Crystals that contain silicon, minimum direct gap, mean nearest-neighbour distance and effective electron mass

For 9 crystals that contain silicon we now have minimum direct gap, mean nearest-neighbour distance and effective electron mass, calculated at the PBE level in VASP 6.6.1. They are all in the table.

```
crystal     structure  minimum direct gap (eV)  mean nearest-neighbour distance (Å)  electron mass (mₑ)
SiO2           P3_221                    5.968                                1.625               0.507
ZrSi3O8          Fmm2                    4.853                                1.651               0.733
HfSi2GeO8          P3                    4.414                                1.664               0.674
ZrSiO4          P-6m2                    4.849                                1.712               0.674
Li2HgSi2O6        R-3                    1.935                                1.728               0.415
La2SiGeO7          Cm                    4.299                                1.826               0.555
CrAg6SiO8          R3                    1.086                                1.855               0.810
ZnIn2SiO6         R-3                    1.603                                1.912               0.214
Cs2Li2SiO4        P-1                    3.928                                2.020               0.467
```

In most cases the crystal with the larger mean nearest-neighbour distance has the smaller minimum direct gap. Compare Cs2Li2SiO4 with CrAg6SiO8: mean nearest-neighbour distance is 2.020 Å and 1.855 Å, minimum direct gap is 3.928 eV and 1.086 eV. So Cs2Li2SiO4 has the larger mean nearest-neighbour distance but the larger minimum direct gap. The mean nearest-neighbour distance runs from 1.625 Å for SiO2 up to 2.020 Å for Cs2Li2SiO4. One caveat: calculations of this type can't tell whether all of these crystals can be made, and some are only on paper.